For 9 crystals of space group P1, mean nearest-neighbour distance and density were calculated with SevenNet-l3i5 in SevenNet. The table sums up what came out. Keep in mind that the mean atomic mass is taken from the formula rather than calculated.

```
crystal,mean nearest-neighbour distance (Å),mean atomic mass (u),density (g/cm³)
ScInSiGeO7,1.77,33.9,4.449
Zr3HfO8,2.10,48.3,6.634
SiGe2SnO8,1.72,35.0,3.073
Mg4SiGeSn2N8,1.94,34.2,4.409
In10SbAs6P3,2.64,90.6,5.141
Zr3HfSe8,2.71,90.3,6.411
SiGe3N4O2,1.74,33.4,4.068
Zn2CdSnO4,2.05,53.2,5.950
Zr3HfS8,2.58,59.1,4.844
```

The highest density in the table belongs to Zr3HfO8, at 6.634 g/cm³, and the lowest to SiGe2SnO8, at 3.073 g/cm³. In most cases a higher density goes along with a larger mean nearest-neighbour distance. Zr3HfO8 goes against this: its density is higher than that of In10SbAs6P3 (6.634 g/cm³ against 5.141 g/cm³), yet its mean nearest-neighbour distance is smaller (2.10 Å against 2.64 Å). The same kind of exception shows up for Zn2CdSnO4 and Zr3HfS8. Although Zn2CdSnO4 has the higher density of the two (5.950 g/cm³ vs. 4.844 g/cm³), its mean nearest-neighbour distance of 2.05 Å is smaller than the 2.58 Å of Zr3HfS8. The density changes direction along Zr3HfO8 6.634 g/cm³, Zr3HfS8 4.844 g/cm³, Zr3HfSe8 6.411 g/cm³, even though only one element moves down its group. The 4 crystals that contain germanium have a mean density of 4.000 g/cm³, against 5.796 g/cm³ for the rest.